### Minimum direct gaps of crystals of space group I-4: calculated values

Scope: 9 crystals of space group I-4. Quantities: minimum direct gaps. Method: mBJ, run in VASP 6.6.1. Structures: relaxed in advance with PBE, not with the method used for these values. The column for mean atomic mass follows directly from each formula and involves no calculation of the crystal.

| crystal | minimum direct gap (eV) | mean atomic mass (u) |
|---|---|---|
| Sr2WMoO8 | 4.53 | 49 |
| Al2CdTe4 | 2.37 | 97 |
| Ga2CdTe4 | 1.79 | 109 |
| Si5GeN8 | 4.91 | 23 |
| Cu2HgSiSe4 | 0.69 | 84 |
| In2CdTe4 | 1.53 | 122 |
| GaInAg2S4 | 1.71 | 66 |
| LaLuNb2O8 | 4.83 | 52 |
| YNbSi2O8 | 3.41 | 30 |

Sorting by mean atomic mass shows a tendency: a higher mean atomic mass is usually paired with a smaller minimum direct gap. The tendency does not hold for Al2CdTe4 and GaInAg2S4. Although Al2CdTe4 has the higher mean atomic mass, 97 u against 66 u, its minimum direct gap of 2.37 eV is larger than the 1.71 eV of GaInAg2S4. The comparison of Ga2CdTe4 with Cu2HgSiSe4 gives another exception. The values of mean atomic mass are 109 u for Ga2CdTe4 and 84 u for Cu2HgSiSe4, and those of minimum direct gap are 1.79 eV and 0.69 eV. The mean atomic mass of Ga2CdTe4 is thus higher, while its minimum direct gap is larger.